Calculated values of formation energy, lattice parameter a and Fermi velocity are given below for 11 crystals of space group P-6m2 that contain nitrogen. All were obtained with PBEsol in ABINIT 10.8.3.

```
crystal  formation energy (eV/atom)  a (Å)  mean Fermi velocity (×10⁵ m/s)
HfTiN2                       -1.856   3.03                            5.12
HfWN2                        -1.097   2.92                            2.76
TiWN2                        -1.237   2.84                            2.39
HfNbN2                       -1.604   3.02                            4.70
Ti2CN                        -1.274   3.52                            4.53
TaWN2                        -0.822   2.89                            5.60
ZrTaN2                       -1.613   3.04                            4.62
WMoN2                        -0.444   2.84                            6.37
HfTaN2                       -1.593   3.02                            5.00
ZrMoN2                       -1.073   2.98                            2.63
TaMoN2                       -0.911   2.89                            4.88
```

Averaged over the 4 crystals that contain tungsten, the lattice parameter a is 2.87 Å. For the remaining crystals the average is 3.07 Å. Crystals with a higher formation energy tend to have a smaller lattice parameter a, though not without exceptions. An exception is seen for Ti2CN and HfTiN2: Ti2CN has the higher formation energy of the two (-1.274 eV/atom against -1.856 eV/atom), yet its lattice parameter a is larger (3.52 Å against 3.03 Å).